Screening crystals of space group P3m1 that contain iodine by density, mean nearest-neighbour distance and lattice parameter c

The table below lists the density, mean nearest-neighbour distance and lattice parameter c of 6 crystals of space group P3m1 that contain iodine, calculated with PBEsol+D3(BJ) in GPAW.

| crystal | density (g/cm³) | mean nearest-neighbour distance (Å) | c (Å) |
|---|---|---|---|
| Ba2SbI | 4.5 | 3.3674 | 8.97 |
| Ca2SbI | 3.8 | 3.0314 | 7.95 |
| Sn2SbI | 5.6 | 3.0219 | 8.91 |
| Pb2SbI | 7.3 | 3.0978 | 8.76 |
| Hg2PI | 7.7 | 2.5811 | 7.49 |
| Cu2PI | 5.8 | 2.2799 | 6.96 |

- In this set, a larger mean nearest-neighbour distance generally comes with a larger lattice parameter c, although the relation is not strict.
- The trend has exceptions. Ca2SbI has a larger mean nearest-neighbour distance than Sn2SbI (3.0314 Å against 3.0219 Å), yet its lattice parameter c, 7.95 Å, is smaller than that of Sn2SbI, 8.91 Å.
- At the two ends of the lattice parameter c range stand Ba2SbI, at the top with 8.97 Å, and Cu2PI, at the bottom with 6.96 Å.